**Crystals with the rock-salt structure: density and Debye temperature from calculation**

For each of 6 crystals with the rock-salt structure, the following table gives the density and Debye temperature as calculated with PBE+rVV10L in VASP.

```
crystal  density (g/cm³)  elastic Debye temperature (K)
ScN                 4.28                            890
SnSb                6.85                            212
AlN                 4.06                           1185
InAs                6.73                            231
InN                 8.28                            482
TiN                 5.40                            924
```

Crystals with a higher density tend to have a lower Debye temperature. One deviation concerns InN and SnSb, where the density is higher for InN (8.28 g/cm³, compared with 6.85 g/cm³ for SnSb) but the Debye temperature of InN (482 K) is higher than that of SnSb (212 K). Across the table, the Debye temperature ranges from 212 K for SnSb to 1185 K for AlN.